For 9 crystals that contain strontium, the table gives the volume per atom, density and formation energy. The values come from calculations with MACE-MPA-0+D3(BJ), carried out in MACE 0.3.16. The column of mean atomic masses is taken from the formulas rather than computed.

```
crystal         structure  volume per atom (Å³)  density (g/cm³)  mean atomic mass (u)  formation energy (eV/atom)
Sr6SnPbO2          P4/mmm                 26.70            5.495                  88.4                      -1.638
Sr3TeO2             P-3m1                 22.73            5.143                  70.4                      -2.371
BaSrZrHfO6           C2/c                 14.43            6.799                  59.1                      -3.544
SrMg2As2            P-3m1                 24.39            3.896                  57.2                      -0.979
Ba2Sr2Zr3HfO12       P4mm                 14.71            6.174                  54.7                      -3.492
BaSrZrSnO6           P4mm                 14.43            6.111                  53.1                      -2.960
BaSrAs4O12           P2/m                 13.27            4.981                  39.8                      -1.998
SrZrAl2O6             R32                 10.30            5.303                  32.9                      -3.237
SrMg2CO              P3m1                 15.10            3.613                  32.8                      -0.882
```

Among these crystals, BaSrZrHfO6 reaches the highest density. The crystal with the lowest density is SrMg2CO. Where the formation energy is higher, the density is usually lower. The tendency does not hold for Sr6SnPbO2 and Sr3TeO2. Although the formation energy is higher for Sr6SnPbO2, at -1.638 eV/atom compared with -2.371 eV/atom, its density of 5.495 g/cm³ is higher than the 5.143 g/cm³ of Sr3TeO2. A mean density of 6.097 g/cm³ holds for the 4 crystals that contain zirconium. The rest have a mean of 4.626 g/cm³.